## Results for crystals that contain oxygen, bulk modulus, effective electron mass and shear modulus

Calculated here with PBE in VASP 6.6.1: bulk modulus, effective electron mass and shear modulus of 12 crystals that contain oxygen, one row per crystal.

| crystal | structure | bulk modulus (GPa) | electron mass (mₑ) | shear modulus (GPa) |
|---|---|---|---|---|
| Ca2SiCO6 | R32 | 69 | 0.7 | 30.15 |
| Hf2SiSnO8 | Cmm2 | 211 | 0.4 | 111.46 |
| NbCuO3 | R-3c | 208 | 0.5 | 52.31 |
| AgIO3 | P6_3 | 20 | 1.2 | 1.52 |
| YAlO3 | cubic perovskite | 201 | 0.5 | 137.71 |
| HfGeSn2O8 | Immm | 183 | 0.2 | 90.68 |
| Mg4ZnO5 | I4/m | 155 | 0.3 | 105.15 |
| LiNiIO6 | P312 | 65 | 2.7 | 28.95 |
| Ti2N2O | Cmc2_1 | 101 | 1.0 | 29.42 |
| ZrHfPb2O6 | R3m | 124 | 0.4 | 56.53 |
| BaZrO3 | cubic perovskite | 150 | 0.5 | 92.73 |
| Ag6MoSiO8 | R3 | 44 | 0.6 | 10.97 |

Looking down the effective electron mass column, the values run from 0.2 mₑ for HfGeSn2O8 to 2.7 mₑ for LiNiIO6. Sorting by shear modulus roughly reverses the order by effective electron mass, with a higher shear modulus usually meaning a smaller effective electron mass. An exception is YAlO3 against HfGeSn2O8. Its shear modulus is higher (137.71 GPa against 90.68 GPa), yet its effective electron mass is larger (0.5 mₑ against 0.2 mₑ). Also off the trend are Ti2N2O and Ag6MoSiO8. The shear modulus of Ti2N2O is higher (29.42 GPa against 10.97 GPa), while its effective electron mass is larger than that of Ag6MoSiO8 (1.0 mₑ against 0.6 mₑ). A pair worth recording: LiNiIO6 and Ti2N2O, nearly matched in shear modulus (28.95 GPa, 29.42 GPa) but clearly apart in effective electron mass (2.7 mₑ, 1.0 mₑ). Not all of these crystals are known to be makeable, and calculations like these cannot tell. Some are paper crystals only.